Using VASP with r2SCAN, the gap between filled and empty levels and change in volume per atom were calculated for each of 14 arsenic-doped crystals that contain nitrogen, and the table records the results.

\begin{tabular}{lrrrr}
\hline
crystal & crystal structure & defect & gap between filled and empty levels (eV) & change in volume (\%) \\
\hline
Al3Ga2InN6 & Pm & As-doped, cell of 24 atoms & 0.319 & 6.6 \\
Hf3N4 & I-43d & As-doped, cell of 28 atoms & 1.423 & 10.9 \\
AlN & rock salt & As-doped, cell of 54 atoms & 3.971 & 4.3 \\
HfPN3 & Amm2 & As-doped, cell of 30 atoms & 1.131 & 1.7 \\
Mg2InSbN4 & Pmn2\_1 & As-doped, cell of 32 atoms & 1.698 & -2.1 \\
GeN2 & Pa-3 & As-doped, cell of 24 atoms & 0.000 & 2.4 \\
GaAlN2 & Cm & As-doped, cell of 24 atoms & 1.774 & 7.3 \\
InN & wurtzite & As-doped, cell of 36 atoms & 0.000 & 3.5 \\
Ga2InN3 & R3 & As-doped, cell of 24 atoms & 0.947 & 5.9 \\
Mg3MoN4 & Pmn2\_1 & As-doped, cell of 32 atoms & 2.401 & 4.8 \\
Al2GaInN4 & I-4 & As-doped, cell of 32 atoms & 0.590 & 1.9 \\
AlIn5N6 & P3m1 & As-doped, cell of 36 atoms & 0.000 & 3.7 \\
AlGa5N6 & R3 & As-doped, cell of 48 atoms & 2.179 & 3.2 \\
ZnN2O6 & Pa-3 & As-doped, cell of 36 atoms & 3.294 & 3.7 \\
\hline
\end{tabular}

The gap between filled and empty levels did not follow the change in volume per atom in any clear way here. We split the table into the 6 crystals that contain indium and the others. The mean gap between filled and empty levels was 0.592 eV for the first group and 2.022 eV for the second.